### Computed maximum atomic spin moment and gap between filled and empty levels for point defects in crystals that contain tin

The table reports maximum atomic spin moment and gap between filled and empty levels for 7 point defects in crystals that contain tin. These values were not measured but calculated, with PBE0 in the unnamed code. The geometries used here had been obtained beforehand by relaxation with PBEsol.

| crystal | crystal structure | defect | max. spin moment of an atom (μB) | gap between filled and empty levels (eV) |
|---|---|---|---|---|
| Mg2SnS3 | P-3m1 | Br-doped, cell of 54 atoms | 0.071 | 0.942 |
| HfSnO4 | P-42_1m | Hf vacancy, cell of 47 atoms | 0.744 | 1.159 |
| Al4SnO8 | C2/m | Al vacancy (4-fold site), cell of 25 atoms | 0.590 | 0.838 |
| Si2GeSnO8 | C2 | Fe-doped, cell of 48 atoms | 3.089 | 3.086 |
| Ge2SnN4 | P2_1/m | Ga-doped, cell of 42 atoms | 0.418 | 1.043 |
| Sn3N4 | P31c | Sn vacancy (site 1 of 2), cell of 27 atoms | 0.745 | 1.958 |
| Ba2TiSnO6 | Amm2 | As-doped, cell of 30 atoms | 0.356 | 0.669 |

The gap between filled and empty levels is largest for Fe-doped Si2GeSnO8 (3.086 eV) and smallest for As-doped Ba2TiSnO6 (0.669 eV). In most cases, the gap between filled and empty levels is larger where the maximum atomic spin moment is larger. An exception to this tendency is provided by the Al vacancy in Al4SnO8 and Br-doped Mg2SnS3: the Al vacancy in Al4SnO8 has the larger maximum atomic spin moment of the two (0.590 μB against 0.071 μB), yet its gap between filled and empty levels (0.838 eV) is smaller than that of Br-doped Mg2SnS3 (0.942 eV).